**The maximum atomic spin moment and band gap of crystals that contain fluorine from calculation**

For 10 crystals that contain fluorine, the maximum atomic spin moment and band gap given below were calculated with PBE in SIESTA. The column of mean atomic mass is fixed by the composition and does not depend on the calculations.

```
crystal	mean atomic mass (u)	max. spin moment of an atom (μB)	band gap (eV)
V3C2F (P-4m2)	32.64	0.79	0.00
K4CrPtF12 (R-3m)	35.08	1.87	0.00
CoF3 (R-3c)	28.98	2.64	0.00
CsRbMnF6 (F-43m)	43.03	2.70	2.68
CoF3 (ReO3 type)	28.98	2.82	0.00
FeF2 (rutile)	31.28	3.61	0.33
NaFeF3 (Cmcm)	27.17	3.66	0.00
MgFeF4 (Cmmm)	26.02	3.69	0.00
LiFeF4 (Cmmm)	23.13	4.17	0.81
FeF3 (R-3c)	28.21	4.22	0.34
```

The smallest maximum atomic spin moment, 0.79 μB, belongs to V3C2F, and the largest, 4.22 μB, to FeF3. Ordered by maximum atomic spin moment, the crystals fall roughly into the reverse order of mean atomic mass. Compared with V3C2F, CsRbMnF6 has a larger maximum atomic spin moment (2.70 μB against 0.79 μB) but a higher mean atomic mass (43.03 u against 32.64 u), contrary to the trend. The same irregularity appears for FeF3 relative to MgFeF4: a larger maximum atomic spin moment of 4.22 μB, compared with 3.69 μB, goes with a higher mean atomic mass of 28.21 u, compared with 26.02 u.

With PBE, calculated band gaps are usually smaller than the measured values.